## Calculated band gap, electron affinity, surface energy and ionisation energy of films that contain gallium

We calculated the band gap, electron affinity, surface energy and ionisation energy for 8 films that contain gallium with PBEsol in SIESTA 5.4.2. The results are given in the table.

| crystal | crystal structure | film | band gap (eV) | electron affinity (eV) | surface energy (J/m²) | ionisation energy (eV) |
|---|---|---|---|---|---|---|
| AlGaAsN(11-20) | P3m1 | 7.1 Å | 0.570 | 4.3 | 0.24 | 4.9 |
| GaInSbAs(11-20) | R3m | 4.4 Å | 1.391 | 3.6 | 0.38 | 5.0 |
| GaIn4As4P(11-20) | R3m | 8.4 Å | 1.139 | 3.9 | 0.57 | 5.0 |
| Al2GaAs2P(11-20) | P3m1 | 7.9 Å | 1.083 | 4.2 | 0.84 | 5.2 |
| Al2GaAsP2(100) | Imm2 | 11.7 Å | 1.038 | 4.3 | 0.92 | 5.4 |
| GaAlP2(110) | Pmc2_1 | 10.0 Å | 1.508 | 3.9 | 0.84 | 5.4 |
| Ga2Se3(010) | Cc | 5.8 Å | 1.388 | 4.1 | 0.42 | 5.5 |
| GaInO3(10-10) | P6_3/mmc | 11.4 Å | 0.871 | 5.1 | 1.11 | 6.0 |

Reading down the column, we found the largest electron affinity for GaInO3(10-10) (5.1 eV) and the smallest electron affinity for GaInSbAs(11-20) (3.6 eV). The table showed a tendency for the band gap to be smaller in crystals whose electron affinity was larger. One exception was GaAlP2(110). Its electron affinity of 3.9 eV was larger than the 3.6 eV of GaInSbAs(11-20), but its band gap of 1.508 eV was larger than the 1.391 eV of GaInSbAs(11-20).